# Effective hole mass, minimum direct gap and effective electron mass of crystals of three elements

The table below lists the effective hole mass, minimum direct gap and effective electron mass of 6 crystals of three elements, as calculated with HSE06 in VASP 6.6.1. The structural parameters on which these values rest were obtained in an earlier relaxation with r2SCAN.

| crystal | hole mass (mₑ) | minimum direct gap (eV) | electron mass (mₑ) |
|---|---|---|---|
| AgSbSe (Pnma) | 0.2 | 0.621 | 0.073 |
| Cu2SiSe3 (Cc) | 0.3 | 1.426 | 0.157 |
| ZnPbSe2 (Pmn2_1) | 0.7 | 2.268 | 0.452 |
| Al2CO (P-4m2) | 0.7 | 2.333 | 0.280 |
| Nb2MoO8 (Cmm2) | 2.1 | 2.929 | 1.410 |
| SrCa2S3 (P-3m1) | 0.5 | 4.176 | 0.405 |

The largest minimum direct gap in the table belongs to SrCa2S3 (4.176 eV), the smallest to AgSbSe (0.621 eV). In general, a larger effective electron mass goes together with a larger minimum direct gap in this set, although the relation is not strict. ZnPbSe2 and Al2CO illustrate that the relation is not strict: ZnPbSe2 has the larger effective electron mass of the two (0.452 mₑ against 0.280 mₑ), yet the smaller minimum direct gap (2.268 eV against 2.333 eV). Averaged over the 3 crystals that contain selenium, the minimum direct gap is 1.438 eV. For the others it is 3.146 eV.